# A table of distance to the site's neighbours and change in volume per atom for point defects in crystals that contain nitrogen

This table covers 9 point defects in crystals that contain nitrogen. The distance to the site's neighbours and change in volume per atom shown for each were computed with PET-OMat-S, and the runs were done in UPET 0.3.1.

| crystal | crystal structure | defect | mean distance to neighbours (Å) | change in volume (%) |
|---|---|---|---|---|
| YSc4N5 | I4/m | 20% O | 2.343 | -0.93 |
| ScN | rock salt | 6.25% Zr | 2.242 | 0.33 |
| BN | Cmc2_1 | C-doped, +1.6% biaxial strain in the (11-20) plane, cell of 32 atoms | 1.585 | 0.46 |
| Al2GaInN4 | P-42m | 6.25% Zn | 2.071 | 0.62 |
| Al3PN2 | P3m1 | 25% C | 1.955 | 1.31 |
| GaAlN2 | Pm | 12.5% C | 1.984 | 1.46 |
| AcN | wurtzite | 5.56% Si | 2.958 | 2.72 |
| GaN | wurtzite | Ca-doped, cell of 36 atoms | 2.245 | 2.79 |
| SiN2 | Pa-3 | Tl-doped, cell of 48 atoms | 2.174 | 3.99 |

Across the table, the change in volume per atom does not follow the distance to the site's neighbours in any obvious way. The distance to the site's neighbours spans from 1.585 Å for C-doped BN to 2.958 Å for AcN with 5.56% Si.